# Calculated gap between filled and empty levels and maximum atomic spin moment of point defects in crystals that contain aluminium

Calculated with r2SCAN in GPAW, the gap between filled and empty levels and maximum atomic spin moment of 6 point defects in crystals that contain aluminium are set out below.

```
crystal	crystal structure	defect	gap between filled and empty levels (eV)	max. spin moment of an atom (μB)
YAlO3	R32	Ca-doped, cell of 40 atoms	0.000	0.04
MnAl2O4	spinel	O vacancy, cell of 27 atoms	1.963	4.36
AlAs	zinc blende	Nb-doped, cell of 54 atoms	0.724	1.29
AlAgO2	R-3m	Ag vacancy, cell of 27 atoms	0.000	0.10
Al2O3	R-3	Al vacancy (site 3 of 3), cell of 39 atoms	0.356	0.42
AlCl3	–	Al vacancy, sheet, cell of 31 atoms	1.054	0.24
```

On the whole, a larger gap between filled and empty levels goes with a larger maximum atomic spin moment. The tendency does not hold for the Al vacancy in AlCl3 and Nb-doped AlAs. Here the crystal with the larger gap between filled and empty levels, the Al vacancy in AlCl3 (1.054 eV against 0.724 eV), has the smaller maximum atomic spin moment (0.24 μB against 1.29 μB).